The table lists the ionisation energy, band gap and electron affinity of 12 films that contain silicon, calculated with PBE+D3(BJ) in GPAW. The geometries used here come from a relaxation with PBE.

<table>
<tr><th>crystal</th><th>crystal structure</th><th>film</th><th>ionisation energy (eV)</th><th>band gap (eV)</th><th>electron affinity (eV)</th></tr>
<tr><td>Cd2Si2BiAs3(11-20)</td><td>–</td><td>8 Å, Bi at the surface</td><td>4.4</td><td>0.24</td><td>4.16</td></tr>
<tr><td>SiPb(11-20)</td><td>wurtzite</td><td>4.4 Å</td><td>4.7</td><td>0.50</td><td>4.18</td></tr>
<tr><td>Cd2Si2SbAs3(11-20)</td><td>–</td><td>8 Å, Sb at the surface</td><td>4.7</td><td>0.26</td><td>4.42</td></tr>
<tr><td>CdSiAs2(11-20)</td><td>–</td><td>8 Å, As at the surface</td><td>4.9</td><td>0.35</td><td>4.52</td></tr>
<tr><td>Cd2Si2As3P(11-20)</td><td>–</td><td>8 Å, P at the surface</td><td>5.0</td><td>0.40</td><td>4.58</td></tr>
<tr><td>SiC(110)</td><td>zinc blende</td><td>13.9 Å, H-capped</td><td>5.1</td><td>1.67</td><td>3.39</td></tr>
<tr><td>ZnSiN2(010)</td><td>Pna2_1</td><td>9.5 Å</td><td>6.0</td><td>2.42</td><td>3.63</td></tr>
<tr><td>SiGeN2O(010)</td><td>Cc</td><td>11.4 Å</td><td>6.4</td><td>2.38</td><td>4.03</td></tr>
<tr><td>SiS2(110)</td><td>I-42d</td><td>6.0 Å</td><td>6.7</td><td>2.27</td><td>4.48</td></tr>
<tr><td>SnSiO4(010)</td><td>Cmmm</td><td>13.0 Å</td><td>7.2</td><td>1.29</td><td>5.87</td></tr>
<tr><td>SiO2(0001)</td><td>–</td><td>7 Å, O at the surface</td><td>8.2</td><td>3.61</td><td>4.57</td></tr>
<tr><td>SiGeO4(110)</td><td>C222_1</td><td>5.1 Å</td><td>8.4</td><td>4.22</td><td>4.19</td></tr>
</table>

In most cases, the crystal with the larger band gap also has the higher ionisation energy. ZnSiN2(010) and SnSiO4(010) go against this. ZnSiN2(010) has the larger band gap (2.42 eV against 1.29 eV), yet its ionisation energy is lower: 6.0 eV against 7.2 eV. Of all entries, SiGeO4(110) has the largest band gap and Cd2Si2BiAs3(11-20) the smallest: 4.22 eV and 0.24 eV. Mean band gap: 0.31 eV for the 4 crystals that contain cadmium, 2.29 eV for the rest.